## Computed minimum direct gap, ionisation energy and electron affinity, films with (11-20) faces

The table lists the minimum direct gap, ionisation energy and electron affinity of 9 films with (11-20) faces, calculated with vdW-DF-C09 in SIESTA 5.4.2. Structures: relaxed in advance with PBE, not with the method used for these values.

```
crystal,crystal structure,film,minimum direct gap (eV),ionisation energy (eV),electron affinity (eV)
Li4CuAgSb2(11-20),R3m,11.5 Å,0.16,3.50,3.341
AlWN2(11-20),P3m1,6.0 Å,0.40,3.91,3.577
TiSiC2(11-20),P3m1,6.4 Å,0.81,4.13,3.333
ScGaN2(11-20),P3m1,5.1 Å,1.56,4.33,2.845
GeSnTeSe(11-20),R3m,19.1 Å,0.56,4.69,4.128
AlInSbAs(11-20),P3m1,19.7 Å,0.40,4.77,4.365
Al2Ga3As5(11-20),R3m,8.1 Å,1.41,5.11,3.967
MgZnCdO3(11-20),P3m1,6.7 Å,1.48,5.49,4.129
Al2AsP(11-20),P3m1,9.9 Å,1.84,5.50,3.808
```

The minimum direct gap is largest for Al2AsP(11-20), at 1.84 eV, and smallest for Li4CuAgSb2(11-20), at 0.16 eV. Most crystals with a larger minimum direct gap also show a higher ionisation energy. TiSiC2(11-20) departs from the tendency relative to AlInSbAs(11-20): a larger minimum direct gap (0.81 eV against 0.40 eV) with a lower ionisation energy (4.13 eV against 4.77 eV). ScGaN2(11-20) also runs against the tendency. Its minimum direct gap is larger than that of Al2Ga3As5(11-20) (1.56 eV against 1.41 eV), yet its ionisation energy is lower than that of Al2Ga3As5(11-20) (4.33 eV against 5.11 eV).